**Computed volume per atom and band gap for crystals of space group Immm**

Calculation setup: LAK, code VASP 6.6.1. The table gives volume per atom and band gap for 19 crystals of space group Immm.

```
crystal     volume per atom (Å³)  band gap (eV)
CuBiO2                     17.36           1.00
NbMo3                      16.89           0.00
WMo3                       16.37           0.00
TiMo3                      16.35           0.00
VMo3                       15.67           0.00
Y2ScN3                     13.95           0.74
Ca2PdO3                    13.63           0.64
CoNi2Si6                   12.93           0.00
ScIn2N3                    12.59           1.44
YSc4N5                     12.39           0.62
Zr2Ti2NbN5                 11.13           0.00
ScGa2N3                    10.38           2.32
ZrHfSi2O8                  10.32           2.33
Zn3FeC4                    10.29           0.00
HfSi2SnO8                  10.08           3.60
HfTiSi2O8                   9.73           1.92
ScAl2N3                     9.52           2.01
HfSi2GeO8                   9.48           3.34
Si3SnO8                     8.97           4.72
```

The substitution series ScAl2N3 2.01 eV, ScGa2N3 2.32 eV, ScIn2N3 1.44 eV shows no steady direction in band gap. As band gap goes up, volume per atom mostly goes down: entries with a larger band gap usually show a smaller volume per atom. CuBiO2 goes against this: its band gap is larger than that of CoNi2Si6 (1.00 eV against 0.00 eV), yet its volume per atom is larger (17.36 Å³ against 12.93 Å³).